# Basal-plane product of resistivity and mean free path and c-axis Drude plasma energy for a set of crystals that contain nitrogen

Calculated values of the basal-plane product of resistivity and mean free path and c-axis Drude plasma energy follow for 18 crystals that contain nitrogen. The method is PBEsol, and the program is VASP.

| crystal | structure | basal-plane product of resistivity and mean free path (×10⁻¹⁶ Ω m²) | c-axis Drude plasma energy (eV) |
|---|---|---|---|
| In2AsN | R3m | 40.9 | 1.6 |
| ZrHfN2 | P-6m2 | 27.6 | 7.1 |
| TiTaN | P3m1 | 25.1 | 3.6 |
| TaVN2 | P-6m2 | 21.6 | 3.3 |
| AlWN2 | P3m1 | 16.2 | 3.9 |
| Zr2Ta2CN | P3m1 | 15.5 | 2.5 |
| TaAlN2 | P3m1 | 14.7 | 3.8 |
| HfVN2 | R3m | 13.8 | 3.0 |
| Hf2TiC2N | P3m1 | 12.5 | 4.2 |
| NbAlCN | P3m1 | 11.6 | 2.7 |
| Ta2MoN3 | P-6m2 | 10.8 | 3.2 |
| HfWMo2N2 | P4mm | 10.6 | 2.6 |
| Nb2VCN2 | P3m1 | 10.5 | 2.1 |
| Nb2Si2CN | P4mm | 9.6 | 5.3 |
| Ti2VC2N | I4mm | 8.4 | 4.3 |
| HfTi2CN2 | P-3m1 | 8.2 | 5.0 |
| Hf2VCN2 | I4mm | 7.1 | 3.1 |
| W3N2 | R-3m | 5.6 | 2.4 |

Sorting by the basal-plane product of resistivity and mean free path does not give any clear pattern in the c-axis Drude plasma energy. Highest value of basal-plane product of resistivity and mean free path: In2AsN, 40.9 ×10⁻¹⁶ Ω m². Lowest value: W3N2, 5.6 ×10⁻¹⁶ Ω m². Of the crystals in the table, 8 contain carbon. Their mean basal-plane product of resistivity and mean free path is 10.4 ×10⁻¹⁶ Ω m², against 18.7 ×10⁻¹⁶ Ω m² for the remaining ones.

These results do not establish that each crystal can be made. Some of the structures exist only on paper.